### Maximum gap near the Fermi level, substitution energy, distance to the site's neighbours and maximum atomic spin moment of point defects in crystals that contain oxygen

Below are calculated maximum gap near the Fermi level, substitution energy, distance to the site's neighbours and maximum atomic spin moment for 7 point defects in crystals that contain oxygen. Method: PBEsol, program: Quantum ESPRESSO 7.5.

| crystal | crystal structure | defect | max. gap near the Fermi level (eV) | substitution energy (eV) | mean distance to neighbours (Å) | max. spin moment of an atom (μB) |
|---|---|---|---|---|---|---|
| MgCO3 | R-3c | N-doped, cell of 30 atoms | 3.3 | 4.544 | 1.314 | 0.353 |
| CsO | Immm | N-doped, cell of 32 atoms | 0.5 | 2.782 | 1.357 | 0.305 |
| InCuO2 | R-3m | N-doped, cell of 28 atoms | 0.6 | 3.704 | 1.787 | 0.162 |
| CaSiSnO5 | C2/c | Ga-doped, cell of 32 atoms | 3.2 | 5.477 | 1.837 | 0.158 |
| BaCaTi2O6 | Amm2 | N-doped, cell of 30 atoms | 1.3 | 5.220 | 1.914 | 0.465 |
| KLaTi2O6 | Pmm2 | N-doped, cell of 40 atoms | 0.9 | 5.181 | 2.005 | 0.525 |
| Na3ClO | Pm-3m | S-doped, cell of 40 atoms | 2.3 | 2.519 | 3.062 | 0.191 |

I don't see any clear relation between maximum atomic spin moment and distance to the site's neighbours in this table. The largest distance to the site's neighbours belongs to S-doped Na3ClO (3.062 Å), the smallest to N-doped MgCO3 (1.314 Å). All defects here are neutral. Their energies are for atoms exchanged with the pure elements.